Oxygen-doped crystals that contain nitrogen: change in volume per atom, distance to the site's neighbours and maximum gap near the Fermi level

Below are change in volume per atom, distance to the site's neighbours and maximum gap near the Fermi level for 9 oxygen-doped crystals that contain nitrogen. These are calculated values, obtained with r2SCAN+rVV10 in the unnamed plane-wave code.

| crystal | crystal structure | defect | change in volume (%) | mean distance to neighbours (Å) | max. gap near the Fermi level (eV) |
|---|---|---|---|---|---|
| Si2Ge3SnN8 | Pm | O-doped, cell of 28 atoms | 1.74 | 1.9142 | 1.9 |
| ScAlIn3N5 | R3m | O-doped, cell of 30 atoms | 0.94 | 2.1703 | 0.5 |
| Mg3N2 | P6_3/mmc | O-doped, cell of 70 atoms | 0.79 | 2.2776 | 1.7 |
| Si5GeN8 | Pm | O-doped, cell of 42 atoms | 0.69 | 1.8131 | 4.1 |
| Si3N4 | P6_3/m | O-doped, cell of 42 atoms | 0.35 | 1.7952 | 4.7 |
| Sc2AlN3 | P4/mmm | O-doped, cell of 48 atoms | −0.10 | 2.2329 | 0.6 |
| Sc3InN4 | P4/mmm | O-doped, cell of 32 atoms | −0.22 | 2.3072 | 0.7 |
| Sc2InN3 | P-3m1 | O-doped, cell of 24 atoms | −0.25 | 2.2936 | 1.5 |
| BN | P-6m2 | O-doped, cell of 48 atoms | −0.74 | 1.4836 | 4.3 |

For O-doped Si3N4 the maximum gap near the Fermi level is 4.7 eV, the largest value here. For O-doped ScAlIn3N5 it is 0.5 eV, the smallest value. A larger maximum gap near the Fermi level tends to go with a smaller distance to the site's neighbours. This is a tendency, not a strict rule. O-doped Sc2InN3 and O-doped ScAlIn3N5 go against this tendency. O-doped Sc2InN3 has the larger maximum gap near the Fermi level of the two (1.5 eV against 0.5 eV). Yet its distance to the site's neighbours is larger: 2.2936 Å against 2.1703 Å. The 4 crystals that contain scandium have a mean maximum gap near the Fermi level of 0.8 eV. The others have a mean of 3.3 eV.